### Point defects in crystals that contain silicon: distance to the site's neighbours and change in volume per atom

Values of distance to the site's neighbours and change in volume per atom for 9 point defects in crystals that contain silicon are given below. They were computed with the unnamed plane-wave code using HSE06.

| crystal | crystal structure | defect | mean distance to neighbours (Å) | change in volume (%) |
|---|---|---|---|---|
| Ta5Si3 | I4/mcm | Al-doped, cell of 32 atoms | 2.7907 | 0.634 |
| WSi2 | I4/mmm | Bi-doped, cell of 48 atoms | 2.7330 | 2.041 |
| Ir3Si | I4/mcm | 12.5% Ge | 2.5434 | 0.515 |
| CoSi2 | fluorite | In-doped, cell of 48 atoms | 2.6155 | 3.161 |
| SiC | zinc blende | Cd-doped, cell of 54 atoms | 2.1548 | 1.850 |
| NiSi2 | fluorite | W-doped, cell of 48 atoms | 2.4443 | 1.726 |
| ThOsSi3 | I4mm | 6.67% Ge | 2.6327 | 0.572 |
| Si3Ge3SnC | Pmm2 | 8.33% Al | 2.2078 | 0.225 |
| Si | C2/m | 3.12% Al | 2.4371 | 0.678 |

Distance to the site's neighbours ranges from 2.1548 Å for Cd-doped SiC to 2.7907 Å for Al-doped Ta5Si3. Across the listed crystals, change in volume per atom and distance to the site's neighbours vary without a clear connection.